The following 7 crystals of space group P6_3mc are shown with density and minimum direct gap. The calculations used PBE+D4 and were run in CP2K.

```
crystal,density (g/cm³),minimum direct gap (eV)
AlPO4,1.89,5.60
SiC,3.24,3.52
CaIn2AsP,4.84,0.23
GaSe,5.05,0.76
AlGa2Sb3,5.06,0.23
GaInSe2,5.27,0.37
GaInTe2,5.57,0.15
```

At 5.57 g/cm³, the density of GaInTe2 is the highest here. The density of AlPO4, 1.89 g/cm³, is the lowest. Crystals with a higher density mostly have a smaller minimum direct gap. One exception is GaInSe2 against CaIn2AsP. GaInSe2 has the higher density (5.27 g/cm³ against 4.84 g/cm³), but its minimum direct gap is larger: 0.37 eV against 0.23 eV. Averaged over the 4 crystals that contain gallium, the density is 5.24 g/cm³. For the others it is 3.32 g/cm³.